The table below gives the calculated ionisation energy, electron affinity and band gap of 10 films that contain oxygen, obtained with PBE in VASP.

| crystal | crystal structure | film | ionisation energy (eV) | electron affinity (eV) | band gap (eV) |
|---|---|---|---|---|---|
| NiWO4(001) | P2/c | 5.0 Å | 6.572 | 6.33 | 0.241 |
| CdSnO3(100) | C2/m | 11.6 Å | 6.890 | 6.08 | 0.809 |
| In2O3(10-11) | R-3c | 9.2 Å | 6.587 | 5.71 | 0.873 |
| MgGeO3(001) | C2/m | 17.2 Å | 6.255 | 4.86 | 1.395 |
| MgZn3O4(11-20) | R-3m | 6.1 Å | 5.066 | 4.61 | 0.458 |
| ZnO(100) | P4_2/mnm | 8.4 Å | 5.628 | 4.52 | 1.109 |
| MgZnO2(11-20) | P-6m2 | 8.8 Å | 4.907 | 3.63 | 1.282 |
| MgPbO2(100) | P4/nmm | 9.6 Å | 4.955 | 3.57 | 1.385 |
| BaAgO2(001) | – | 9 Å, Ba at the surface | 4.210 | 3.34 | 0.873 |
| KClO4(001) | – | 7 Å, O at the surface | 7.460 | 2.03 | 5.430 |

Crystals with a larger electron affinity tend to have a smaller band gap. Not every pair fits. MgGeO3(001) has an electron affinity of 4.86 eV and BaAgO2(001) one of 3.34 eV, yet the band gap of MgGeO3(001) (1.395 eV) is larger than that of BaAgO2(001) (0.873 eV). KClO4(001) has the largest band gap in the table (5.430 eV), and NiWO4(001) the smallest band gap (0.241 eV).